Crystals that contain silicon: maximum zone-centre phonon frequency without LO shift and band gap

The table below gives the maximum zone-centre phonon frequency without LO shift and band gap of 11 crystals that contain silicon. I calculated all values with PBE in Quantum ESPRESSO 7.5.

| crystal | structure | max. phonon at Γ, no LO shift (cm⁻¹) | band gap (eV) |
|---|---|---|---|
| RuSi | CsCl type | 220 | 0.000 |
| RuSi2 | fluorite | 250 | 0.000 |
| NiPtSi | half-Heusler | 266 | 0.000 |
| Ti2SiGe | Pmmm | 356 | 0.000 |
| WSiGe | I4mm | 356 | 0.000 |
| SiSn3O8 | Cmmm | 755 | 0.986 |
| Hf3SiO8 | C2/m | 802 | 2.830 |
| SiGe3O8 | C2/m | 815 | 1.928 |
| SiGe3O8 | Cmmm | 817 | 1.913 |
| TiSiO4 | P-42_1m | 835 | 1.614 |
| SiO2 | P4_32_12 | 1169 | 5.532 |

Crystals with a higher maximum zone-centre phonon frequency without LO shift mostly have a larger band gap as well. TiSiO4 does not fit this tendency: its maximum zone-centre phonon frequency without LO shift is higher than that of Hf3SiO8 (835 cm⁻¹ against 802 cm⁻¹), yet its band gap is smaller (1.614 eV against 2.830 eV).

The maximum zone-centre phonon frequency without LO shift is highest for SiO2 and lowest for RuSi, with values of 1169 cm⁻¹ and 220 cm⁻¹. Averaged over the 6 crystals that contain oxygen, the maximum zone-centre phonon frequency without LO shift is 866 cm⁻¹. For the rest of the table, the mean is 290 cm⁻¹.